For 15 films that contain aluminium, I computed the mean nearest-neighbour distance and surface energy with MACE at the MACE-MPA-0 level, and the results are collected in the following table.

```
crystal            crystal structure    film  mean nearest-neighbour distance (Å)  surface energy (J/m²)
SrAl4(100)                    I4/mmm   4.4 Å                                 2.79                    0.9
AlGaIn2Sb4(11-20)               P3m1  11.2 Å                                 2.73                    0.4
Al2Ru(110)                    I4/mmm  13.4 Å                                 2.56                    1.4
Al3Ru2(001)                   I4/mmm   7.1 Å                                 2.53                    1.5
Al2Cu3(001)                     C2/m   8.5 Å                                 2.51                    1.4
Al2CoCuRu2(100)                 Cmmm   4.1 Å                                 2.48                    2.1
Al3NiPt(11-20)                  P3m1   4.2 Å                                 2.47                    1.4
AlInAsP(11-20)                   R3m   6.2 Å                                 2.43                    0.5
AlCoPt(100)                     I4mm   4.1 Å                                 2.42                    1.8
AlCuSe2(110)                   I-42d   7.9 Å                                 2.38                    0.4
Al2Ga3SbP4(11-20)                R3m   5.9 Å                                 2.36                    0.6
AlNi2As(010)                  Pmc2_1  16.7 Å                                 2.36                    0.9
AlP(110)                 zinc blende   9.7 Å                                 2.34                    0.9
ScAlN2(100)                     C2/m  13.1 Å                                 2.08                    1.1
Al2PN(11-20)                     R3m   7.0 Å                                 1.98                    0.6
```

Although the mean nearest-neighbour distance is almost equal for Al2Cu3(001) (2.51 Å) and Al2CoCuRu2(100) (2.48 Å), the surface energy is 1.4 J/m² for Al2Cu3(001) and 2.1 J/m² for Al2CoCuRu2(100). In this table, the mean nearest-neighbour distance and the surface energy show no clear relation to each other. The mean surface energy is 1.7 J/m² for the 3 crystals that contain ruthenium and 0.9 J/m² for the others.